## Calculated volume per atom and formation energy for crystals that contain tantalum

I ran PET-OMat-S calculations in UPET 0.3.1 on 11 crystals that contain tantalum to get their volume per atom and formation energy. The table gives the results. The column with mean atomic mass is taken from the formula, not from any calculation.

| crystal | structure | volume per atom (Å³) | formation energy (eV/atom) | mean atomic mass (u) |
|---|---|---|---|---|
| Ta3WN4 | P2/m | 10.7 | -0.8064 | 98 |
| Ta2NbCN2 | P-6m2 | 11.2 | -0.9154 | 82 |
| TaCo7 | P4/mmm | 11.5 | -0.0643 | 74 |
| TaNbWC3 | P-62c | 11.9 | -0.0423 | 82 |
| Hf2TaC3 | I4/mmm | 12.0 | -0.9115 | 96 |
| Ta2N | P-31m | 13.5 | -0.9424 | 125 |
| TaW4Mo3 | Cmmm | 16.2 | -0.0353 | 151 |
| TaGe2 | I4/mmm | 16.5 | -0.1695 | 109 |
| TaWMo | I4mm | 16.6 | -0.1421 | 154 |
| Ta5Ge3 | P6_3/mcm | 16.9 | -0.2816 | 140 |
| Zr3Ta3Pb4 | Amm2 | 22.5 | 0.3176 | 165 |

On the whole, the mean atomic mass is higher where the volume per atom is larger. Compare TaNbWC3 with Ta3WN4: the first has the larger volume per atom (11.9 Å³ against 10.7 Å³) and still the lower mean atomic mass (82 u against 98 u). I get a mean volume per atom of 11.7 Å³ for the 3 crystals that contain carbon and 15.6 Å³ for the remaining ones. TaGe2 and TaWMo have nearly the same volume per atom (16.5 Å³ and 16.6 Å³), but clearly different values of mean atomic mass: 109 u and 154 u.